Using UPET 0.3.1 with PET-MAD-S 1.6+D3(BJ), elastic constant C33 and shear modulus were calculated for 8 crystals that contain arsenic. The table gives the results.

<table>
<tr><th>crystal</th><th>structure</th><th>C33 (GPa)</th><th>shear modulus (GPa)</th></tr>
<tr><td>Al5AsP4</td><td>R3m</td><td>162</td><td>46.5</td></tr>
<tr><td>Al2AsP</td><td>R3m</td><td>153</td><td>43.8</td></tr>
<tr><td>Al8As5P3</td><td>R3m</td><td>150</td><td>42.7</td></tr>
<tr><td>AlGa2As3</td><td>I-4m2</td><td>104</td><td>40.6</td></tr>
<tr><td>GaBAsN</td><td>P-6m2</td><td>26</td><td>40.4</td></tr>
<tr><td>Al4SbAs3</td><td>R3m</td><td>133</td><td>36.0</td></tr>
<tr><td>Al3Sb2As</td><td>P3m1</td><td>116</td><td>30.7</td></tr>
<tr><td>AlAsSe2S2</td><td>P-4</td><td>17</td><td>7.3</td></tr>
</table>

At 162 GPa, the elastic constant C33 of Al5AsP4 is the highest in the set, while AlAsSe2S2 sits at the bottom with 17 GPa. Broadly, where the elastic constant C33 is higher, the shear modulus is higher too. Al4SbAs3 and AlGa2As3 go against this: Al4SbAs3 has the higher elastic constant C33 (133 GPa against 104 GPa), yet its shear modulus is lower, 36.0 GPa against 40.6 GPa. The 3 crystals that contain phosphorus have a mean elastic constant C33 of 155 GPa. The others average 79 GPa.